Change in volume per atom and maximum gap near the Fermi level for a set of bismuth-doped crystals that contain sulfur

Using HSE06 in the unnamed code, I worked out the change in volume per atom and maximum gap near the Fermi level for 7 bismuth-doped crystals that contain sulfur, and these calculated values make up the table below.

```
crystal	crystal structure	defect	change in volume (%)	max. gap near the Fermi level (eV)
Sn3Pb3Se5S	P3m1	Bi-doped, cell of 48 atoms	-0.11	0.2
Pb7Se2S5	P-1	Bi-doped, cell of 28 atoms	-0.15	0.8
Cu2ZnSnS4	I-4	Bi-doped, cell of 40 atoms	1.09	0.8
In2S3	R-3c	Bi-doped, cell of 40 atoms	1.49	1.3
Ga2TeS2	I4_1md	Bi-doped, cell of 40 atoms	0.14	1.6
SiS2	I-42d	Bi-doped, cell of 48 atoms	3.06	1.8
ZnS	wurtzite	Bi-doped, cell of 36 atoms	3.03	2.2
```

On the whole, crystals with a larger change in volume per atom also have a larger maximum gap near the Fermi level, although the pattern is not perfect. Bi-doped Sn3Pb3Se5S and Bi-doped Pb7Se2S5 are a case where the tendency fails, since Bi-doped Sn3Pb3Se5S has the larger change in volume per atom (−0.11 % compared with −0.15 %) but a maximum gap near the Fermi level that is smaller (0.2 eV compared with 0.8 eV). The change in volume per atom is largest for Bi-doped SiS2, at 3.06 %, and smallest for Bi-doped Pb7Se2S5, at −0.15 %.